Calculations with r2SCAN in Quantum ESPRESSO 7.5 give the band gaps of the 6 crystals with the rock-salt structure that contain bromine listed below. Before these calculations, all structures were relaxed with a different method, PBEsol. The mean atomic mass in the table follows from the formula alone and needs no calculation.

```json
[
  {"crystal": "CsBr", "mean atomic mass (u)": 106.41, "band gap (eV)": 4.911},
  {"crystal": "AgBr", "mean atomic mass (u)": 93.89, "band gap (eV)": 1.179},
  {"crystal": "RbBr", "mean atomic mass (u)": 82.69, "band gap (eV)": 4.846},
  {"crystal": "KBr", "mean atomic mass (u)": 59.50, "band gap (eV)": 5.019},
  {"crystal": "NaBr", "mean atomic mass (u)": 51.45, "band gap (eV)": 4.941},
  {"crystal": "LiBr", "mean atomic mass (u)": 43.42, "band gap (eV)": 5.930}
]
```

LiBr has the largest band gap in the table, 5.930 eV, and AgBr has the smallest, at 1.179 eV. The mean atomic mass and the band gap tend to move in opposite directions: a higher mean atomic mass usually comes with a smaller band gap. CsBr and AgBr go against the tendency. With 106.41 u against 93.89 u, the mean atomic mass of CsBr is higher, while its band gap, 4.911 eV, is larger than that of AgBr, 1.179 eV. The series LiBr 5.930 eV, NaBr 4.941 eV, KBr 5.019 eV, RbBr 4.846 eV, CsBr 4.911 eV replaces one element by the next one down its group. The band gap does not change in one direction along it.